### Crystals that contain hydrogen compared by density of states near the Fermi level, band gap, Fermi velocity and mean nearest-neighbour distance

Below are 10 crystals that contain hydrogen with their density of states near the Fermi level, band gap, Fermi velocity and mean nearest-neighbour distance, each calculated with rev-vdW-DF2 using CP2K.

```
crystal,structure,DOS within 0.2 eV of the Fermi level (states/eV per atom),band gap (eV),mean Fermi velocity (×10⁵ m/s),mean nearest-neighbour distance (Å)
LuH2,fluorite,0.19,0.0,7.1,2.15
ScH2,fluorite,0.24,0.0,5.4,2.06
SnH,P4_2/mmc,0.28,0.0,9.4,2.31
LaH2,fluorite,0.29,0.0,5.5,2.44
SiH2Se,P4/mmm,0.34,0.0,6.8,1.87
ZrH2,fluorite,0.46,0.0,2.6,2.07
ZrH,P4_2/mmc,0.55,0.0,3.6,2.04
MoH,P4_2/mmc,0.57,0.0,4.9,1.84
TiH2,fluorite,0.58,0.0,1.9,1.91
TiH,P4_2/mmc,0.60,0.0,2.5,1.86
```

The mean nearest-neighbour distance ranges from 1.84 Å for MoH to 2.44 Å for LaH2. As a rule, a larger mean nearest-neighbour distance goes with a lower density of states near the Fermi level in this table. One exception: LaH2 has a larger mean nearest-neighbour distance than LuH2 (2.44 Å against 2.15 Å), while its density of states near the Fermi level is higher (0.29 states/eV per atom against 0.19 states/eV per atom).